## Table of volume per atom, minimum direct gap and density for crystals that contain bismuth

The table holds calculated volume per atom, minimum direct gap and density. It covers 14 crystals that contain bismuth. The method is PBEsol, and the program is SIESTA 5.4.2.

| crystal | volume per atom (Å³) | minimum direct gap (eV) | density (g/cm³) |
|---|---|---|---|
| ScAlBi2O6 (R-3) | 12.05 | 2.4 | 8.07 |
| YBi2IO4 (P4/mmm) | 18.35 | 1.7 | 7.89 |
| ScBiO3 (cubic perovskite) | 13.00 | 1.0 | 7.71 |
| LaBi2ClO4 (P4/mmm) | 17.71 | 1.2 | 7.69 |
| LaAl2BiO6 (R32) | 10.81 | 2.8 | 7.65 |
| TaSn2BiO6 (Pmm2) | 16.39 | 1.6 | 7.33 |
| LiBiSe2 (R-3m) | 23.53 | 0.9 | 6.60 |
| Sr2TaBiO6 (Pmm2) | 16.72 | 2.1 | 6.57 |
| BiPO4 (Cmcm) | 13.43 | 3.9 | 6.26 |
| Ca2TaBiO6 (Pmm2) | 16.43 | 1.9 | 5.72 |
| GaAg2BiS4 (I-42m) | 24.29 | 0.9 | 5.32 |
| Li3Bi (Fm-3m) | 18.68 | 1.0 | 5.11 |
| Ca3BiN (Pm-3m) | 22.80 | 0.3 | 5.00 |
| Al4BiSb3 (Cm) | 30.29 | 0.8 | 4.67 |

The volume per atom ranges from 10.81 Å³ for LaAl2BiO6 to 30.29 Å³ for Al4BiSb3. Where the volume per atom is larger, the minimum direct gap is usually smaller. Sr2TaBiO6 and ScBiO3 are one exception to this. The volume per atom of Sr2TaBiO6 is larger (16.72 Å³ against 13.00 Å³). Its minimum direct gap is larger (2.1 eV against 1.0 eV).